**Table of degree of spin polarisation near the Fermi level, maximum atomic spin moment and density of states near the Fermi level for crystals of three elements**

Degree of spin polarisation near the Fermi level, maximum atomic spin moment and density of states near the Fermi level were calculated for 13 crystals of three elements with PBE in CP2K 2026.2 and are collected below. Mean atomic mass: taken from the formula, not computed.

\begin{tabular}{lrrrr}
\hline
crystal & degree of spin polarisation (\%) & max. spin moment of an atom (μB) & DOS within 0.2 eV of the Fermi level (states/eV per atom) & mean atomic mass (u) \\
\hline
CrWN2 (Imm2) & 67 & 2.1 & 0.51 & 65.96 \\
Co2NiCu (P-6m2) & 66 & 1.7 & 0.91 & 60.03 \\
Mn4PdPt (R-3m) & 57 & 4.3 & 0.74 & 86.88 \\
Al2CoAg (P4/mmm) & 37 & 0.8 & 0.46 & 55.19 \\
MnNi2Si (Heusler) & 29 & 3.7 & 0.65 & 50.10 \\
TiCr3N4 (Pm-3m) & 28 & 2.9 & 0.34 & 32.49 \\
CrMoC2 (R-3m) & 27 & 2.2 & 0.47 & 42.99 \\
TiTaNi4 (F-43m) & 20 & 0.4 & 1.34 & 77.26 \\
GaFe3Bi (R-3m) & 18 & 2.4 & 0.62 & 89.25 \\
PdRuSi (P-62m) & 7 & 0.2 & 0.92 & 78.52 \\
Ni2AuIr (Pmmm) & 5 & 0.4 & 1.41 & 126.64 \\
Fe2CoRu (P4/mmm) & 5 & 2.9 & 0.98 & 67.92 \\
Zr2CrN3 (I4/mmm) & 4 & 3.2 & 0.29 & 46.08 \\
\hline
\end{tabular}

The highest degree of spin polarisation near the Fermi level belongs to CrWN2 (67 %) and the lowest to Zr2CrN3 (4 %). Degree of spin polarisation near the Fermi level and density of states near the Fermi level show no consistent trend here.